### Work function and surface energy computed for films with (010) faces

For 8 films with (010) faces, the table gives the work function and surface energy as calculated in GPAW with local orbitals at the PBEsol level.

\begin{tabular}{lrrrr}
\hline
crystal & crystal structure & film & work function (eV) & surface energy (J/m²) \\
\hline
Nb2VWO8(010) & Cmm2 & 6.8 Å & 5.2 & 1.067 \\
PbBi(010) & P2\_1/m & 13.4 Å & 3.9 & 0.452 \\
RuWP2(010) & Pmn2\_1 & 11.6 Å & 4.9 & 2.495 \\
Pb6Te3Se2S(010) & C2/m & 6.6 Å & 4.2 & 0.600 \\
PtSi(010) & Pnma & 7.2 Å & 5.0 & 1.821 \\
GaAlSb2(010) & Cm & 11.0 Å & 4.2 & 0.467 \\
Bi2Sb2Te5Se(010) & Cm & 6.4 Å & 4.5 & 0.519 \\
IrBi2(010) & P2\_1/c & 3.4 Å & 4.2 & 0.930 \\
\hline
\end{tabular}

The surface energy and the work function tend to rise together: a higher surface energy usually comes with a larger work function. The tendency does not hold for RuWP2(010) and Nb2VWO8(010). Although RuWP2(010) has a higher surface energy (2.495 J/m² against 1.067 J/m²), its work function of 4.9 eV is smaller than the 5.2 eV of Nb2VWO8(010).